Band gaps of crystals that contain beryllium

The table below lists the band gaps of 12 crystals that contain beryllium, which I calculated with PBEsol in GPAW 26.7.0. All structures had been relaxed with r2SCAN first, and the calculations here were done on those. Unlike the other columns, the mean atomic mass came from the formula alone.

```
crystal	structure	mean atomic mass (u)	band gap (eV)
BeAl2SiN4	I-42m	18.39	3.3
BeS	zinc blende	20.54	3.9
BeSeO4	I-4	25.33	4.5
Li2BeSnS4	I-4	33.73	2.5
Mg3ZnBe2Cd2S8	P2	39.85	2.5
ZnBeSe2	P-4m2	58.08	2.3
Be2GeSnAs4	I-4	63.63	0.6
Lu2BeP2S	P-6m2	75.49	0.8
Be5CdTe6	P31m	76.92	2.3
Be3InBi2P	P-6m2	84.40	0.0
BeCu3Te4	P-43m	88.76	0.0
BePb2SeS2	P3m1	94.42	0.6
```

The mean atomic mass and the band gap tended to move in opposite directions: where the mean atomic mass was higher, the band gap was mostly smaller. One exception was BeSeO4: its mean atomic mass was higher than that of BeAl2SiN4 (25.33 u against 18.39 u), yet its band gap was larger (4.5 eV against 3.3 eV). I found a further exception in Be5CdTe6 compared with Be2GeSnAs4. The mean atomic mass of Be5CdTe6 was higher (76.92 u vs. 63.63 u), but the band gap of Be5CdTe6 was larger (2.3 eV vs. 0.6 eV).